### Calculated band gaps of crystals of space group Imma

The following table contains the band gaps of 14 crystals of space group Imma. None of the values are measured. They were obtained from calculations with SCAN in VASP. The atomic positions and cell shapes were optimized in advance with another method, PBEsol. The mean atomic mass needs no calculation, since it is determined by the formula of each crystal.

```
crystal    mean atomic mass (u)  band gap (eV)
SiGe4                        64            0.5
Pb4Se3S                     137            0.4
PtSnS4                       74            1.0
CdCuAg                       95            0.0
MgAlGaO4                     26            4.6
MgGaInO4                     39            2.8
CaZn2                        57            0.0
Pb4SeS3                     125            0.5
CaTa2SnO7                    58            1.2
MgAl2O4                      20            5.5
ZnCuAg                       79            0.0
LaAlO3                       43            4.3
Pb2TeS                      144            0.0
LaZn2                        90            0.0
```

Grouping the table shows a difference in band gap: a mean of 4.8 eV for the 3 crystals that contain aluminium, and 0.6 eV for the rest. A larger band gap usually goes together with a lower mean atomic mass in this table. Not every pair follows this rule. With 0.5 eV against 0.0 eV, Pb4SeS3 has a larger band gap than CaZn2, but its mean atomic mass is higher: 125 u compared with 57 u.